Here are 10 crystals of four elements. The columns show elastic constant C13, volume per atom and Poisson's ratio. These are calculated values. The method is PET-OMat-S, and the program is UPET.

| crystal | C13 (GPa) | volume per atom (Å³) | Poisson's ratio |
|---|---|---|---|
| SnPb3Te2S2 (P4/mmm) | 15.79 | 31.099 | 0.2974 |
| Ga3InSb2As2 (P3m1) | 19.95 | 28.408 | 0.2539 |
| Y4MgScRh2 (R-3m) | 52.05 | 23.273 | 0.3799 |
| NbSi3Ge3C (R3m) | 67.19 | 18.669 | 0.3926 |
| MgFeCuMo (P4mm) | 96.54 | 14.392 | 0.3178 |
| Ti2Al3PtRu4 (R3m) | 136.13 | 14.113 | 0.2758 |
| Al4Co2CuRu (I4/mmm) | 136.94 | 12.493 | 0.2730 |
| LiZnPO4 (I-4) | 55.66 | 12.300 | 0.3048 |
| MnFe2Co5Pt2 (P4mm) | 158.64 | 12.261 | 0.3100 |
| Ti2ZnNiO6 (R3) | 103.66 | 10.527 | 0.3270 |

Sort the crystals by Poisson's ratio. The volume per atom then shows no clear order. The top value of the Poisson's ratio belongs to NbSi3Ge3C: 0.3926. The bottom value belongs to Ga3InSb2As2: 0.2539.